What follows is a table of work function and density of states near the Fermi level for 13 films with (001) faces, computed with GPAW 26.7.0 at the WC level. The calculations start from crystal structures that had previously been relaxed with PBE.

```
crystal        crystal structure                     film  work function (eV)  DOS within 0.2 eV of the Fermi level (states/eV per atom)
AlCo(001)                  P2_13                    9.2 Å                 4.6                                                       1.21
NiCu4(001)                     –  11 Å, Cu at the surface                 4.5                                                       0.50
TiSi2(001)                  Fddd                    4.3 Å                 4.0                                                       0.78
TiSi(001)                   Pnma                    5.0 Å                 4.3                                                       1.26
In2AuSn2(001)               C2/m                    6.4 Å                 4.2                                                       0.44
Fe(001)                      bcc                   14.2 Å                 4.0                                                       1.19
Co(001)                      fcc                   15.8 Å                 4.7                                                       1.19
NiSi(001)                  P2_13                    9.0 Å                 4.8                                                       0.35
Al5Cd(001)                  P2/m                    7.2 Å                 4.0                                                       0.46
TiAl4(001)                  Immm                   21.1 Å                 4.6                                                       0.76
HfTaWC3(001)                   –   10 Å, W at the surface                 4.8                                                       0.34
CaAg(001)                   Cmcm                    7.0 Å                 3.3                                                       0.56
MoSi2(001)                I4/mmm                    3.9 Å                 4.5                                                       1.14
```

The densities of states near the Fermi level do not follow the work functions in any clear way across this set.